The maximum atomic spin moments shown here for 14 crystals of three elements come from r2SCAN calculations run in VASP. Mean atomic masses in the table follow from the formulas and are not results of the calculations.

```
crystal   structure  max. spin moment of an atom (μB)  mean atomic mass (u)
Ga2CoNi      P4/mmm                               0.7                  64.3
NaNiO2         C2/m                               0.8                  28.4
Co4RuMo3         C2                               1.4                  78.1
Co3PbN        Pm-3m                               1.4                  79.6
SrRuO3         Imma                               1.4                  47.3
TaCo2Sn     Heusler                               1.5                 104.4
NbCo4W        F-43m                               1.7                  85.4
NiSb2O6       P-31m                               1.7                  44.2
TiCoF6        Fm-3m                               2.8                  27.6
Ca2Cr2O5       Pbam                               2.8                  29.3
CrPtO2         C2/m                               2.8                  69.8
Mn3CuO4        Fmmm                               3.5                  36.5
TiMnO3          R3c                               4.4                  30.2
GdLuO3        P-3m1                               6.7                  76.0
```

Maximum atomic spin moment ranges from 0.7 μB for Ga2CoNi to 6.7 μB for GdLuO3. For this set of crystals, mean atomic mass and maximum atomic spin moment vary without any clear connection.